Formation energy and density of states near the Fermi level for crystals of two elements

Here we look at 7 crystals of two elements. Their formation energy and density of states near the Fermi level were calculated with SCAN, using VASP, and are collected in the table.

```json
[
  {"crystal": "WO2 (rutile)", "formation energy (eV/atom)": -1.9792, "DOS within 0.2 eV of the Fermi level (states/eV per atom)": 0.3},
  {"crystal": "NbPt3 (P6_3/mmc)", "formation energy (eV/atom)": -0.8119, "DOS within 0.2 eV of the Fermi level (states/eV per atom)": 0.6},
  {"crystal": "RuSi (NiAs type)", "formation energy (eV/atom)": -0.4081, "DOS within 0.2 eV of the Fermi level (states/eV per atom)": 0.5},
  {"crystal": "TaP (P-62m)", "formation energy (eV/atom)": -0.3281, "DOS within 0.2 eV of the Fermi level (states/eV per atom)": 0.4},
  {"crystal": "ZrPb3 (I4/mmm)", "formation energy (eV/atom)": -0.0479, "DOS within 0.2 eV of the Fermi level (states/eV per atom)": 0.6},
  {"crystal": "Ge7Pb (P3m1)", "formation energy (eV/atom)": 0.1073, "DOS within 0.2 eV of the Fermi level (states/eV per atom)": 0.1},
  {"crystal": "Al2In (CdI2 type)", "formation energy (eV/atom)": 0.1356, "DOS within 0.2 eV of the Fermi level (states/eV per atom)": 0.4}
]
```

If we sort the crystals by density of states near the Fermi level, the formation energy goes up and down without a clear pattern. The highest formation energy in the table is that of Al2In, at 0.1356 eV/atom. At the other end stands WO2, with -1.9792 eV/atom.